Crystals that contain cadmium: band gap and formation energy

I calculated the band gap and formation energy of 10 crystals that contain cadmium with PBEsol, running Quantum ESPRESSO, and set out the values in the table below. Note that only the mean atomic mass is not calculated here: it is determined by the formula.

```
crystal,structure,mean atomic mass (u),band gap (eV),formation energy (eV/atom)
MgCd2Te3,P3m1,105,1.0,-0.5170
VCd2BO6,R3,38,2.1,-1.8190
CdBr2,fluorite,91,0.2,-0.7198
Cd2NF,R-3m,64,0.0,-0.4467
Cd2Sn2C3,R3m,71,0.0,1.1007
Cd3TeS2,Cmc2_1,88,0.9,-0.5273
CdSnH2O4,Pm,37,1.1,-1.3658
CdHgO2,R3m,86,0.0,-0.5984
Zn3CdHg2Te3Se3,P31m,111,0.0,-0.3187
MgGa4CdO8,F-43m,39,2.3,-1.9583
```

I find that formation energy and band gap tend to move in opposite directions: where the formation energy is higher, the band gap is usually smaller. A counterexample: MgCd2Te3 (formation energy -0.5170 eV/atom, band gap 1.0 eV) and CdBr2 (formation energy -0.7198 eV/atom, band gap 0.2 eV). The formation energy of MgCd2Te3 is higher, yet its band gap is larger. No crystal in the table exceeds Cd2Sn2C3 in formation energy (1.1007 eV/atom), and none falls below MgGa4CdO8 (-1.9583 eV/atom). I have separated the 4 crystals that contain oxygen from the rest. Their mean formation energy is -1.4354 eV/atom, against -0.2381 eV/atom for the others.